Here we have 10 point defects in crystals that contain phosphorus. For each one, the maximum shift of a host atom, gap between filled and empty levels and defect formation energy were calculated with r2SCAN in the unnamed plane-wave code.

| crystal | crystal structure | defect | max. shift of a host atom (Å) | gap between filled and empty levels (eV) | defect formation energy (eV) |
|---|---|---|---|---|---|
| GaAlP2 | I-42d | Ga-on-Al antisite, cell of 32 atoms | 0.00 | 1.92 | 0.44 |
| Li6PBrO5 | F-43m | Br vacancy, cell of 51 atoms | 0.01 | 1.03 | 4.69 |
| In7As6P | R3 | P-on-In antisite (site 2 of 3), cell of 28 atoms | 0.11 | 0.10 | 2.65 |
| Ga6AsP5 | P3m1 | As-on-Ga antisite (site 2 of 6), cell of 36 atoms | 0.14 | 0.57 | 2.71 |
| BPO4 | I-4 | B vacancy, cell of 47 atoms | 0.21 | 1.04 | 11.92 |
| Ba2MgP2 | Ibam | Li interstitial, cell of 31 atoms | 0.34 | 0.00 | 0.63 |
| In6As5P | P3m1 | As vacancy (site 2 of 5), cell of 35 atoms | 0.34 | 0.00 | 2.95 |
| Ag10SbPS8 | Cm | Cu interstitial, cell of 41 atoms | 0.42 | 0.13 | 1.06 |
| In6AsP5 | C222 | H interstitial, cell of 25 atoms | 0.48 | 0.00 | 1.84 |
| In4As2PN | Cm | N vacancy, cell of 31 atoms | 0.61 | 0.00 | 0.60 |

Now split the table. 4 crystals contain indium. Their mean gap between filled and empty levels is 0.03 eV. The others average 0.78 eV. The gap between filled and empty levels and the maximum shift of a host atom tend to go opposite ways. A larger gap between filled and empty levels usually comes with a smaller maximum shift of a host atom. There can be exceptions. Not every pair follows this. For the B vacancy in BPO4, the gap between filled and empty levels is 1.04 eV, above the 0.10 eV of the P-on-In antisite in In7As6P. But the maximum shift of a host atom of the B vacancy in BPO4 is 0.21 Å, which is larger than the 0.11 Å of the P-on-In antisite in In7As6P.

The defects carry no charge. Their energies are given for exchange of atoms with the pure elements.